The table below gives substitution energy and density of states near the Fermi level for 9 point defects in crystals that contain zirconium. All values were obtained from PBEsol calculations carried out in GPAW 26.7.0.

| crystal | crystal structure | defect | substitution energy (eV) | DOS within 0.4 eV of the Fermi level (states/eV per atom) |
|---|---|---|---|---|
| ZrHf2TiN4 | I4/mmm | C-doped, cell of 32 atoms | 1.59 | 0.3 |
| Zr4CN3 | P2/m | Se-doped, cell of 32 atoms | 3.65 | 0.3 |
| ZrTiSi2 | Pmc2_1 | Al-doped, cell of 32 atoms | 1.03 | 0.4 |
| ZrCuSi2 | P4/nmm | In-doped, cell of 32 atoms | 1.14 | 0.4 |
| MgZrInC | P-6m2 | O-doped, cell of 32 atoms | -4.20 | 0.3 |
| ZrTi2PtSi4 | Pm | Al-doped, cell of 32 atoms | 0.16 | 0.6 |
| MgZrSb2 | R-3m | Sn-doped, cell of 28 atoms | 0.89 | 0.5 |
| ZrAl3 | I4/mmm | Ga-doped, cell of 32 atoms | -0.13 | 0.3 |
| ZrHf | WC type | Ta-doped, cell of 36 atoms | 0.65 | 1.0 |

Among these crystals, Se-doped Zr4CN3 has the highest substitution energy, 3.65 eV, and O-doped MgZrInC the lowest, -4.20 eV. No systematic connection between the substitution energy and the density of states near the Fermi level is apparent in these results.